We now look at 17 films that contain arsenic. Their ionisation energy, electron affinity and minimum direct gap, as given below, come from PBEsol calculations carried out in SIESTA. The crystal structures were not relaxed with the same method. That step had already been done with r2SCAN.

```
crystal               crystal structure    film  ionisation energy (eV)  electron affinity (eV)  minimum direct gap (eV)
KAsF6(11-20)                        R-3   7.4 Å                   9.301                     3.8                      5.5
Al5As3P2(100)                     I-4m2   4.0 Å                   5.556                     3.5                      2.1
GaInAsN(11-20)                     P3m1   3.7 Å                   5.288                     3.4                      2.0
AlAs(110)                   zinc blende  12.1 Å                   5.276                     4.3                      1.6
AlGa2As2P(010)                       Cm   5.9 Å                   5.254                     4.9                      0.7
AlGaAsP(010)                         Cm  11.8 Å                   5.191                     4.2                      1.5
Ga3AlAs4(11-20)                    P3m1  10.0 Å                   5.172                     3.8                      1.5
AlGaInAs3(11-20)                   P3m1   8.3 Å                   5.086                     3.9                      1.4
Ga4BSb2As3(11-20)                   R3m   4.0 Å                   5.080                     3.7                      1.6
GaIn4As5(11-20)                     R3m   8.5 Å                   4.931                     3.9                      1.0
Al3AsPN(010)                       Imm2   3.7 Å                   4.889                     3.6                      1.3
Al4Sb3As(11-20)                     R3m  10.7 Å                   4.820                     4.3                      0.9
Ga2In3Sb2As3(11-20)                 R3m   6.5 Å                   4.803                     4.5                      0.5
Al3GaBiAs3(11-20)                   R3m   8.3 Å                   4.730                     3.9                      1.1
Tl3AsSe3(11-20)                     R3m   9.8 Å                   4.527                     3.3                      1.3
Al2Ga3SbAs3N3(10-10)               P31m  10.3 Å                   4.516                     4.0                      0.6
BaHfAs2(11-20)                     R-3m   4.0 Å                   3.619                     2.7                      1.0
```

The minimum direct gap ranges from 0.5 eV for Ga2In3Sb2As3(11-20) up to 5.5 eV for KAsF6(11-20). Crystals with a higher ionisation energy mostly have a larger minimum direct gap as well, although this is a tendency rather than a strict rule.

Compare AlGa2As2P(010) with Al3AsPN(010). Although the ionisation energy of AlGa2As2P(010) (5.254 eV) is higher than that of Al3AsPN(010) (4.889 eV), the minimum direct gap of AlGa2As2P(010) (0.7 eV) is smaller than that of Al3AsPN(010) (1.3 eV). We see the same kind of departure when comparing Ga2In3Sb2As3(11-20) with BaHfAs2(11-20). Here Ga2In3Sb2As3(11-20) has the higher ionisation energy, 4.803 eV as opposed to 3.619 eV, and yet its minimum direct gap (0.5 eV) is smaller than that of BaHfAs2(11-20) (1.0 eV).